We calculated the minimum direct gaps of 17 crystals of three elements with r2SCAN in Quantum ESPRESSO 7.5 and list the results below. Geometries come from a separate, earlier relaxation with PBEsol. The mean atomic mass is independent of the calculations, being determined by the formula.

\begin{tabular}{lrrr}
\hline
crystal & structure & mean atomic mass (u) & minimum direct gap (eV) \\
\hline
ZnCdO2 & P-4m2 & 52 & 0.32 \\
Ba2ZnN2 & I4/mmm & 74 & 0.66 \\
B2PN & P3m1 & 17 & 0.95 \\
AlB3P4 & P-43m & 23 & 1.10 \\
B4PN3 & P-43m & 15 & 1.88 \\
LiZnP & half-Heusler & 34 & 2.17 \\
VPO5 & P4/n & 23 & 2.46 \\
NaNbO3 & cubic perovskite & 33 & 2.90 \\
YAl2N3 & Cmc2\_1 & 31 & 2.95 \\
CsHgF3 & cubic perovskite & 78 & 3.31 \\
ScAlN2 & P3m1 & 25 & 3.75 \\
La5ScO9 & P3m1 & 59 & 3.81 \\
LiTaO3 & Cmcm & 47 & 3.94 \\
ScNbO4 & P2/c & 34 & 4.10 \\
LaNbO4 & P2/c & 49 & 4.13 \\
Li3VO4 & Pmn2\_1 & 17 & 4.59 \\
SrClF & P4/nmm & 47 & 6.56 \\
\hline
\end{tabular}

No crystal in the table exceeds SrClF in minimum direct gap, at 6.56 eV, and none falls below ZnCdO2, at 0.32 eV. Ranked by mean atomic mass, the crystals show no orderly sequence in minimum direct gap.